## Table of outward shift of the neighbours and defect formation energy for point defects in crystals that contain aluminium

The table lists outward shift of the neighbours and defect formation energy for 13 point defects in crystals that contain aluminium. All values were calculated with PET-OMat-S in UPET.

| crystal | crystal structure | defect | mean outward shift of neighbours (Å) | defect formation energy (eV) |
|---|---|---|---|---|
| Al3Ga2InN6 | Cm | Al-on-Ga antisite (site 2 of 2), cell of 36 atoms | −0.055 | −1.90 |
| Al2GaAs2P | P3m1 | Al-on-Ga antisite, cell of 24 atoms | −0.007 | −0.30 |
| Ti3Al8Mo | Imm2 | Ti-on-Al antisite (site 1 of 8), cell of 24 atoms | −0.005 | 0.02 |
| Al7Cu | C2/m | Cu-on-Al antisite (site 2 of 4), cell of 24 atoms | −0.032 | 0.09 |
| MgAl3B8 | P6/mmm | Mg vacancy, cell of 47 atoms | 0.003 | 1.17 |
| AlIn4As5 | R3m | As-on-In antisite (site 3 of 4), cell of 30 atoms | −0.037 | 1.38 |
| Al2GaInP4 | P3m1 | P-on-In antisite, cell of 32 atoms | −0.088 | 1.64 |
| AlNi3 | Cu3Au type | Ni vacancy, cell of 31 atoms | −0.023 | 1.66 |
| ScAlGa2N4 | P3m1 | Ga-on-Sc antisite, cell of 32 atoms | −0.080 | 2.18 |
| NbAlCo2 | Heusler | Nb vacancy, cell of 31 atoms | 0.023 | 2.46 |
| Al2Ga3Sb5 | Cm | Sb vacancy (site 3 of 5), cell of 29 atoms | −0.088 | 2.67 |
| LiAl2Rh | I4/mmm | Rh vacancy, +2% biaxial strain in the (001) plane, cell of 31 atoms | 0.028 | 2.87 |
| Al5GaN6 | P3m1 | N vacancy (site 1 of 6), cell of 47 atoms | 0.009 | 4.39 |

The defect formation energy does not follow the outward shift of the neighbours in any clear way here. Of all crystals in the table, the N vacancy in Al5GaN6 has the highest defect formation energy, with 4.39 eV. The Al-on-Ga antisite in Al3Ga2InN6 has the lowest, with −1.90 eV. Each defect is neutral. Its energy is computed for exchange of atoms with the pure elements.